Point defects in crystals that contain molybdenum: maximum atomic spin moment and maximum gap near the Fermi level from calculation

Each of the 10 point defects in crystals that contain molybdenum in this table has its maximum atomic spin moment and maximum gap near the Fermi level from a PBEsol calculation run in VASP 6.6.1.

| crystal | crystal structure | defect | max. spin moment of an atom (μB) | max. gap near the Fermi level (eV) |
|---|---|---|---|---|
| AgMo2BiO8 | I-4 | Pb-doped, cell of 48 atoms | 0.128 | 1.95 |
| CaMoO4 | I4_1/a | 6.25% N | 0.457 | 2.28 |
| MoTeS | – | 8.33% P, sheet | 0.152 | 0.80 |
| CsAlMo2O8 | P-3m1 | Al-on-Mo antisite, cell of 36 atoms | 0.795 | 3.27 |
| Rb2AgMoCl6 | Fm-3m | S-doped, cell of 30 atoms | 2.377 | 0.67 |
| Rb4MoS4 | P-43m | S-on-Mo antisite, cell of 36 atoms | 0.963 | 0.54 |
| Mg2TaMoO6 | R3 | Mo vacancy, cell of 39 atoms | 1.535 | 1.88 |
| MgMoO4 | P2/c | 6.25% P | 0.377 | 1.11 |
| WMoTe2S2 | – | 16.7% V, sheet | 0.371 | 0.90 |
| MoS2 | – | 4.17% P, sheet | 0.161 | 1.55 |

Set against each other, the maximum atomic spin moments and maximum gaps near the Fermi level of these crystals scatter without a clear pattern. At the top stands S-doped Rb2AgMoCl6, whose maximum atomic spin moment of 2.377 μB is the largest in the table. At the other end lies Pb-doped AgMo2BiO8, at 0.128 μB.